I used the unnamed code with PBE to calculate the lattice parameter a, elastic constant C12, shear modulus and elastic constant C44 of 6 crystals of space group F-43m that contain silicon. The table collects the results.

| crystal | a (Å) | C12 (GPa) | shear modulus (GPa) | C44 (GPa) |
|---|---|---|---|---|
| Na2CdSi | 6.9672 | 23.9 | 14.8 | 16.0 |
| Ti2CoSi | 6.0204 | 117.4 | 57.8 | 58.4 |
| MnAlCoSi | 5.6378 | 138.7 | 113.4 | 121.5 |
| MnAlNiSi | 5.6778 | 151.1 | 87.2 | 114.7 |
| Mn2CoSi | 5.6185 | 179.0 | 101.6 | 151.9 |
| CoW2Si | 6.0633 | 218.0 | 56.0 | 73.0 |

Of the crystals listed, Na2CdSi has the largest lattice parameter a (6.9672 Å) and Mn2CoSi the smallest lattice parameter a (5.6185 Å). Where the lattice parameter a is larger, the shear modulus tends to be lower. I note MnAlCoSi and Mn2CoSi as one departure from the rule. The lattice parameter a of MnAlCoSi (5.6378 Å) is larger than that of Mn2CoSi (5.6185 Å), and still its shear modulus, 113.4 GPa, is higher than 101.6 GPa. Separating out the 3 crystals that contain manganese gives a mean lattice parameter a of 5.6447 Å for them and 6.3503 Å for the rest.